**Computed minimum direct gap and effective electron mass for a set of crystals of four elements**

The table below lists the minimum direct gap and effective electron mass of 10 crystals of four elements, all calculated with r2SCAN+rVV10 in VASP. The atomic positions and cell shapes were taken from r2SCAN+D3(BJ) relaxations done beforehand.

```
crystal      structure  minimum direct gap (eV)  electron mass (mₑ)
Bi2As4Te8Se         Cm                     0.49                0.09
BiSb3Te2Se4         Cm                     0.67                0.12
WMo3Te2S6         Imm2                     0.73                0.51
ScBiSb2Te6         R3m                     0.75                0.20
ZrPtSe2S2           Pm                     0.89                0.39
VReMo2S8          Imm2                     1.20                0.73
Zr2HfSe3S3        P3m1                     1.53                0.61
NaSbP2Se6           C2                     1.59                0.68
ZrSnSeS3          P3m1                     1.59                0.57
K2CdBr2F2       P4/mmm                     4.02                0.43
```

Where the minimum direct gap is larger, the effective electron mass is usually larger too. One pair that goes against it is K2CdBr2F2 and VReMo2S8. Although K2CdBr2F2 has the larger minimum direct gap, 4.02 eV compared with 1.20 eV, its effective electron mass of 0.43 mₑ is smaller than the 0.73 mₑ of VReMo2S8. Those that contain tellurium, 4 in all, reach a mean minimum direct gap of 0.66 eV, while the remaining crystals average 1.80 eV.